## Bulk modulus, formation energy and Young's modulus of crystals of three elements

The bulk modulus, formation energy and Young's modulus of 10 crystals of three elements fill the table below. None of these numbers is measured. SevenNet computes them all with SevenNet-0.

```
crystal,structure,bulk modulus (GPa),formation energy (eV/atom),Young's modulus (GPa)
Zr3InN4,Pm-3m,245,-1.12,235.5
AlMoB3,Cm,204,-0.27,201.3
Nb6CN2,P-31m,256,-0.71,184.2
Al2RhRu,P4/mmm,189,-0.93,156.6
Hf2SN2,P-3m1,160,-1.81,133.3
Nb6AlIn,Pm-3,154,-0.07,132.0
Si6GeC3,Cm,109,0.30,118.2
Nb4WMo5,P4/mmm,227,-0.18,88.1
InBP2,P-4m2,77,-0.03,42.5
Mg4Ta2Se9,P-3c1,51,-0.91,39.6
```

Where the bulk modulus is higher, the Young's modulus tends to be higher too. Compare Nb4WMo5 with Hf2SN2. The bulk modulus is higher for Nb4WMo5, 227 GPa against 160 GPa, and still the Young's modulus of Nb4WMo5 is lower: 88.1 GPa against 133.3 GPa.